## Ionisation energy, electron affinity and band gap for films with (110) faces

The following table gives ionisation energy, electron affinity and band gap for 6 films with (110) faces. These are calculated values, obtained with GPAW at the WC level. Relaxed structures from HSE06 served as the starting point for these calculations.

\begin{tabular}{lrrrrr}
\hline
crystal & crystal structure & film & ionisation energy (eV) & electron affinity (eV) & band gap (eV) \\
\hline
Ga2GeTe(110) & I-42d & 4.2 Å & 4.984 & 3.8 & 1.2 \\
SiN2(110) & Pa-3 & 4.7 Å & 5.106 & 4.9 & 0.2 \\
GaAlAs2(110) & I-42d & 10.0 Å & 5.149 & 4.4 & 0.8 \\
ZnBeTe2(110) & I-42d & 8.3 Å & 5.335 & 3.0 & 2.3 \\
AlInP2(110) & I-42d & 4.0 Å & 5.697 & 3.6 & 2.1 \\
SrGeF6(110) & Fm-3m & 8.9 Å & 7.409 & 3.1 & 4.3 \\
\hline
\end{tabular}

SrGeF6(110) shows the largest band gap in the table, at 4.3 eV, whilst SiN2(110) shows the smallest, at 0.2 eV. Broadly, electron affinity and band gap move in opposite directions: where the electron affinity is larger, the band gap is usually smaller. Compare SrGeF6(110) with ZnBeTe2(110): electron affinity 3.1 eV against 3.0 eV, band gap 4.3 eV against 2.3 eV. Here the larger electron affinity comes with a larger band gap, contrary to the tendency.